The 9 crystals of two elements in the table are listed with their band gap and shear modulus. These were obtained from calculations with rev-vdW-DF2 in VASP.

\begin{tabular}{lrrr}
\hline
crystal & structure & band gap (eV) & shear modulus (GPa) \\
\hline
LiGa3 & Cu3Au type & 0.00 & 18.3 \\
TiSe2 & Pa-3 & 0.00 & 32.3 \\
Cu3Pt & Cu3Au type & 0.00 & 57.3 \\
Sb2Se3 & R-3m & 0.00 & 23.8 \\
Sb4Se3 & R-3m & 0.00 & 23.2 \\
WO3 & P6/mmm & 0.52 & 112.4 \\
InI & Cmcm & 1.24 & 9.1 \\
BN & R3m & 4.05 & 96.5 \\
YGa3 & Cu3Au type & 0.00 & 39.0 \\
\hline
\end{tabular}

The highest shear modulus belongs to WO3 (112.4 GPa), the lowest shear modulus to InI (9.1 GPa). In this table, the shear modulus and the band gap show no clear relation.